The table below lists the distance to the site's neighbours, change in volume per atom and maximum gap near the Fermi level of 9 point defects in crystals that contain gallium. All values were calculated with r2SCAN in GPAW.

```
crystal	crystal structure	defect	mean distance to neighbours (Å)	change in volume (%)	max. gap near the Fermi level (eV)
Zn2GaCuS4	I-42m	6.25% Br	2.6220	2.68	1.298
Al3Ga2As5	R3m	Sn-doped, cell of 30 atoms	2.6517	2.41	1.115
AlGa2As3	P6_3mc	Zn-doped, cell of 36 atoms	2.4428	-0.23	1.106
AlGa2AsP2	P3m1	12.5% Sn	2.5807	3.02	0.839
AlGa4As2P3	Imm2	25% Ge	2.4388	1.27	0.672
GaB2As3	Imm2	10% C	2.1049	-0.31	0.467
GaAs	zinc blende	Fe-doped, cell of 32 atoms	2.4309	-0.10	0.419
Ga2SbAs	Pmm2	25% Ge, −0.8% biaxial strain in the (100) plane	2.4512	-1.49	0.328
Ga2InAs3	Pmm2	16.7% C	2.0986	-9.23	0.243
```

In the maximum gap near the Fermi level column, the top value is found for Zn2GaCuS4 with 6.25% Br and the bottom value for Ga2InAs3 with 16.7% C, 1.298 eV and 0.243 eV respectively. As a rule, where the maximum gap near the Fermi level is larger, the change in volume per atom is larger too. The tendency does not hold for Sn-doped Al3Ga2As5 compared with AlGa2AsP2 with 12.5% Sn. With 1.115 eV its maximum gap near the Fermi level is larger than the 0.839 eV of AlGa2AsP2 with 12.5% Sn, while its change in volume per atom of 2.41 % is smaller than 3.02 %. The 4 crystals that contain aluminium have a mean maximum gap near the Fermi level of 0.933 eV, the others one of 0.551 eV.